Crystals that contain germanium: computed band gaps

Using Quantum ESPRESSO 7.5 at the revPBE+D3(BJ) level, we obtain the band gaps of 7 crystals that contain germanium, listed in the table. We first relax all structures with r2SCAN and then run the calculations on them. We compute the mean atomic mass from the formula rather than from the simulations.

| crystal | structure | band gap (eV) | mean atomic mass (u) |
|---|---|---|---|
| Si4GeSn2C | Cm | 0.00 | 54.3 |
| CaGe2O5 | P-1 | 2.90 | 33.2 |
| CaMgGe4O10 | P1 | 2.83 | 32.2 |
| MgGe2O5 | P-1 | 2.91 | 31.2 |
| Mg3Si2GeP6 | P31m | 0.00 | 32.3 |
| Mg2ZnSi2GeP6 | Cm | 0.00 | 35.7 |
| Si2GeSnO8 | P3 | 3.64 | 31.3 |

In most cases a larger band gap comes with a lower mean atomic mass. A case that does not fit is the comparison of CaGe2O5 (band gap 2.90 eV, mean atomic mass 33.2 u) with CaMgGe4O10 (band gap 2.83 eV, mean atomic mass 32.2 u), where the larger band gap is accompanied by a higher mean atomic mass.